# Table of density of states near the Fermi level, defect formation energy and maximum shift of a host atom for point defects in crystals that contain phosphorus

This table collects calculated values of density of states near the Fermi level, defect formation energy and maximum shift of a host atom for 14 point defects in crystals that contain phosphorus. The calculations used PBEsol as implemented in VASP.

```
crystal     crystal structure                                                     defect  DOS within 0.4 eV of the Fermi level (states/eV per atom)  defect formation energy (eV)  max. shift of a host atom (Å)
AlGa2PN2                 P3m1                           O interstitial, cell of 37 atoms                                                       0.09                        -1.487                          0.520
Y2PCl3                 P4/mmm                          Cl interstitial, cell of 25 atoms                                                       0.15                        -0.391                          0.421
Al4PN3                   P3m1                 Al vacancy (site 4 of 4), cell of 31 atoms                                                       0.13                         3.705                          0.550
Al2Ga2Sb3P                R3m  P-on-Ga antisite (next to 3 P and 1 Sb), cell of 32 atoms                                                       0.08                         1.801                          0.183
NiPdP                   P-62m                        Ni-on-Pd antisite, cell of 27 atoms                                                       0.55                         0.030                          0.107
TlAuP2                    R3m                         P-on-Tl antisite, cell of 28 atoms                                                       0.50                        -1.618                          0.449
Nb4AsP3                  Pmm2                  P vacancy (site 3 of 3), cell of 31 atoms                                                       0.37                         4.486                          0.055
TaWMo4P6                 Pmm2                  P vacancy (site 2 of 4), cell of 23 atoms                                                       0.50                         3.240                          0.083
MoP                   WC type                          Mo interstitial, cell of 37 atoms                                                       0.42                         9.121                          1.997
ZrTiPTe2                    –                  Te-on-P antisite, sheet, cell of 35 atoms                                                       0.39                         1.298                          0.349
LiLaSnP2                 Pmmm                               Sn vacancy, cell of 29 atoms                                                       0.32                         0.107                          0.312
InBAsP                   P3m1                               In vacancy, cell of 35 atoms                                                       0.15                         0.443                          0.563
TiOsP                   P-62m                               Ti vacancy, cell of 26 atoms                                                       0.46                         2.200                          0.514
Ga2PN                     R3m                                P vacancy, cell of 27 atoms                                                       0.10                         0.944                          0.395
```

Within this set, knowing the density of states near the Fermi level of a crystal says little about its maximum shift of a host atom. Of all crystals in the table, the Ni-on-Pd antisite in NiPdP has the highest density of states near the Fermi level, at 0.55 states/eV per atom. The lowest density of states near the Fermi level belongs to the P-on-Ga antisite in Al2Ga2Sb3P, at 0.08 states/eV per atom. The defect energies are for neutral defects. They assume that atoms are exchanged with the pure elements.